### Calculated mean nearest-neighbour distance and surface energy of films that contain gallium

The mean nearest-neighbour distance and surface energy in this table belong to 15 films that contain gallium and result from calculations with MACE-MPA-0+D3(BJ) in MACE 0.3.16.

```
crystal           crystal structure    film  mean nearest-neighbour distance (Å)  surface energy (J/m²)
GaInSb2(11-20)                  R3m   4.5 Å                                 2.68                   0.52
GaSb(10-10)                wurtzite   7.6 Å                                 2.62                   0.58
GaInTeS(100)                 Pmn2_1   6.1 Å                                 2.57                   0.64
Ga4CdSb4S(11-20)                R3m   6.4 Å                                 2.55                   0.61
Al2GaIn2As5(010)                 Cm   8.3 Å                                 2.48                   0.73
GaIn2P3(11-20)                 P3m1  10.1 Å                                 2.44                   0.78
GaInS3(11-20)                   R3c   6.4 Å                                 2.32                   0.51
Al4GaP5(100)                  I-4m2   5.8 Å                                 2.31                   1.08
Sr2GaSbO6(100)                 I4/m  11.0 Å                                 2.06                   1.39
GaBP2(11-20)                    R3m   7.0 Å                                 2.03                   0.76
GaInO3(10-10)              P6_3/mmc   8.6 Å                                 1.98                   1.14
Li3AlGa2O6(010)                C2/m   8.6 Å                                 1.95                   1.98
ScGaN2(11-20)                  P3m1   6.8 Å                                 1.93                   1.63
ScAlGaN3(11-20)                P3m1   4.8 Å                                 1.89                   1.89
Al2Ga2SiO8(001)                C2/m  22.5 Å                                 1.81                   1.76
```

You can see a tendency for the mean nearest-neighbour distance to be smaller where the surface energy is higher. Compare GaInTeS(100) and GaInS3(11-20): the surface energy is 0.64 J/m² for GaInTeS(100) and 0.51 J/m² for GaInS3(11-20), while the mean nearest-neighbour distance is 2.57 Å and 2.32 Å. So GaInTeS(100) has the higher surface energy but a larger mean nearest-neighbour distance.

You find a further exception in Al4GaP5(100) and GaBP2(11-20). Although Al4GaP5(100) has the higher surface energy, 1.08 J/m² compared with 0.76 J/m² for GaBP2(11-20), its mean nearest-neighbour distance of 2.31 Å is larger than the 2.03 Å of GaBP2(11-20). If you average the surface energy over the 4 crystals that contain oxygen, you get 1.57 J/m². For the remaining crystals you get 0.88 J/m².